Results for crystals of space group I-42d that contain lead: lattice parameter a, formation energy and density

The table below holds the lattice parameter a, formation energy and density of 7 crystals of space group I-42d that contain lead, obtained from r2SCAN calculations performed in VASP. The mean atomic mass requires no calculation, as the formula determines it.

| crystal | a (Å) | formation energy (eV/atom) | mean atomic mass (u) | density (g/cm³) |
|---|---|---|---|---|
| Sn3Pb | 8.460 | 0.118 | 141 | 8.1 |
| SnPb3 | 8.751 | 0.087 | 185 | 9.8 |
| CdPbP2 | 6.015 | 0.017 | 95 | 5.9 |
| SiPbP2 | 6.690 | -0.065 | 74 | 5.4 |
| MgPbP2 | 5.962 | -0.216 | 73 | 4.6 |
| CaPbP2 | 6.864 | -0.377 | 77 | 4.4 |
| GePbH2O4 | 7.390 | -1.409 | 43 | 6.2 |

A higher density mostly goes with a larger lattice parameter a. Compared with CaPbP2, CdPbP2 has a higher density, 5.9 g/cm³ against 4.4 g/cm³, and nevertheless a smaller lattice parameter a, 6.015 Å against 6.864 Å.